**Maximum atomic spin moment and gap between filled and empty levels for a set of point defects in crystals that contain gallium**

For 9 point defects in crystals that contain gallium, the maximum atomic spin moment and gap between filled and empty levels given here were calculated with HSE06, using VASP 6.6.1. Before these calculations, the structures were relaxed with r2SCAN.

| crystal | crystal structure | defect | max. spin moment of an atom (μB) | gap between filled and empty levels (eV) |
|---|---|---|---|---|
| GaCuSe2 | I-42d | 25% Mo | 0.83 | 0.55 |
| Sr6GaN5 | P6_3/mcm | Sr vacancy, cell of 23 atoms | 0.57 | 0.82 |
| GaN | wurtzite | Au-doped, cell of 36 atoms | 0.54 | 0.00 |
| Al5GaN6 | P3m1 | Al vacancy (site 1 of 5), cell of 47 atoms | 0.54 | 1.16 |
| ZnGaPS | R3m | Ga vacancy, cell of 27 atoms | 0.36 | 0.61 |
| GaP | zinc blende | 6.25% Se | 0.26 | 0.67 |
| ScAl2GaN4 | Pm | N vacancy (next to 1 Al, 2 Ga and 1 Sc), cell of 31 atoms | 0.17 | 0.84 |
| GaAlN2 | P3m1 | Zn-doped, cell of 36 atoms | 0.16 | 0.00 |
| GaAs | wurtzite | Sb-doped, cell of 36 atoms | 0.00 | 0.07 |

No clear connection between the maximum atomic spin moment and the gap between filled and empty levels can be seen among these crystals.